I ran B3LYP calculations in VASP 6.6.1 for 9 crystals of space group P3m1, and the table collects the resulting band gaps. The atomic positions and cell shapes were taken from a prior PBE relaxation. Keep in mind that the average atomic mass is simply worked out from the formula and involves no calculation of the crystal.

| crystal | mean atomic mass (u) | band gap (eV) |
|---|---|---|
| AlGaBN3 | 24.9 | 4.758 |
| Al2GaInN4 | 36.8 | 2.633 |
| LaScO3 | 46.4 | 5.370 |
| LuScO3 | 53.6 | 5.605 |
| Al8Sb3As3P2 | 54.2 | 1.291 |
| Ga8Sb3As3P2 | 75.6 | 0.378 |
| ZnPbS2 | 84.2 | 1.944 |
| CdHgS2 | 94.3 | 1.409 |
| In8Sb3As3P2 | 98.2 | 0.351 |

On the whole, the band gap goes down as the mean atomic mass goes up: where the mean atomic mass is higher, the band gap is usually smaller. LuScO3 and AlGaBN3 are a case where the trend breaks. Although LuScO3 has the higher mean atomic mass, at 53.6 u versus 24.9 u, its band gap is larger, at 5.605 eV versus 4.758 eV. Among the crystals, 3 contain antimony. Their average band gap is 0.673 eV, against 3.620 eV for the rest of the table. In Al8Sb3As3P2 1.291 eV, Ga8Sb3As3P2 0.378 eV, In8Sb3As3P2 0.351 eV, where only one element moves down its group, the band gap goes down at each step.